**Fermi velocity and net spin moment per atom across crystals that contain manganese**

We run LAK calculations in VASP 6.6.1 on 9 crystals that contain manganese and collect their Fermi velocity and net spin moment per atom in the table below. The structures we start from come out of an earlier relaxation with PBEsol, not with the method used here. One column is not a calculated result: the mean atomic mass, which we read off the formula.

\begin{tabular}{lrrrr}
\hline
crystal & structure & mean Fermi velocity (×10⁵ m/s) & mean atomic mass (u) & net moment per atom (μB) \\
\hline
MnFe2Si & Heusler & 2.9 & 48.68 & 1.53 \\
MnFe3 & R-3m & 4.2 & 55.62 & 2.74 \\
MnFeCo & I4mm & 4.0 & 56.57 & 2.51 \\
MnNi3 & Cu3Au type & 5.0 & 57.75 & 1.39 \\
MnCo2Sb & Heusler & 8.7 & 73.64 & 1.50 \\
MnFeTe2 & P-3m1 & 4.6 & 91.50 & 1.26 \\
MnRh2Sn & Heusler & 7.3 & 94.87 & 1.26 \\
MnPdTe2 & P-3m1 & 6.5 & 104.14 & 0.91 \\
LuMnRh2 & Heusler & 4.6 & 108.93 & 1.11 \\
\hline
\end{tabular}

The table shows a clear tendency. Crystals whose net spin moment per atom is larger mostly have a mean atomic mass that is lower. One exception shows up with MnFe3 and MnFe2Si: MnFe3 has the larger net spin moment per atom (2.74 μB against 1.53 μB), and still its mean atomic mass is higher, 55.62 u against 48.68 u. Averaging the net spin moment per atom over the 4 crystals that contain iron gives 2.01 μB. Over the remaining crystals it gives 1.23 μB. MnFe3 has the largest net spin moment per atom in the table, 2.74 μB, and MnPdTe2 has the smallest, 0.91 μB.